Results for crystals of two elements: elastic constant C44 and Fermi velocity

Using GPAW 26.7.0 with r2SCAN+D3(BJ), I calculated the elastic constant C44 and Fermi velocity of 13 crystals of two elements, and these are the values.

| crystal | C44 (GPa) | mean Fermi velocity (×10⁵ m/s) |
|---|---|---|
| TiSe2 (CdI2 type) | 16 | 3.26 |
| HgTe (rock salt) | 17 | 8.07 |
| Li3In (Fm-3m) | 30 | 9.20 |
| Li3Pb (Fm-3m) | 37 | 8.77 |
| LiHg (CsCl type) | 33 | 12.47 |
| LiIn (CsCl type) | 46 | 13.11 |
| Li3Ge (Fm-3m) | 49 | 7.93 |
| Li3Ag (Fm-3m) | 21 | 8.20 |
| LiAu (CsCl type) | 46 | 11.56 |
| ZrTe2 (CdI2 type) | 16 | 3.98 |
| HfTe2 (CdI2 type) | 14 | 3.67 |
| TiTe2 (CdI2 type) | 18 | 4.05 |
| SnTe2 (R-3m) | 7 | 5.00 |

Most crystals with a higher Fermi velocity also have a higher elastic constant C44. Li3In and Li3Ge go against this. Li3In has the higher Fermi velocity of the two (9.20 ×10⁵ m/s against 7.93 ×10⁵ m/s), but its elastic constant C44 of 30 GPa is lower than the 49 GPa of Li3Ge. SnTe2 likewise does not follow the tendency when compared with TiSe2. Its Fermi velocity is higher (5.00 ×10⁵ m/s versus 3.26 ×10⁵ m/s), but its elastic constant C44 is lower (7 GPa versus 16 GPa).